## Computed Young's modulus, Debye temperature and minimum direct gap for crystals with the rock-salt structure

Listed below are 8 crystals with the rock-salt structure together with their Young's modulus, Debye temperature and minimum direct gap, as calculated with WC using SIESTA.

```
crystal	Young's modulus (GPa)	elastic Debye temperature (K)	minimum direct gap (eV)
LiH	99	1216	2.86
MgO	291	921	4.43
NaH	48	516	4.60
KH	26	317	3.28
RbH	19	188	2.74
PbTe	67	184	0.73
CsH	20	159	2.19
CsBr	17	122	4.60
```

The values in the table reveal no clear connection between minimum direct gap and Debye temperature. When one element is exchanged for the next member further down its group, as in LiH 2.86 eV, NaH 4.60 eV, KH 3.28 eV, RbH 2.74 eV, CsH 2.19 eV, the minimum direct gap changes direction along the way.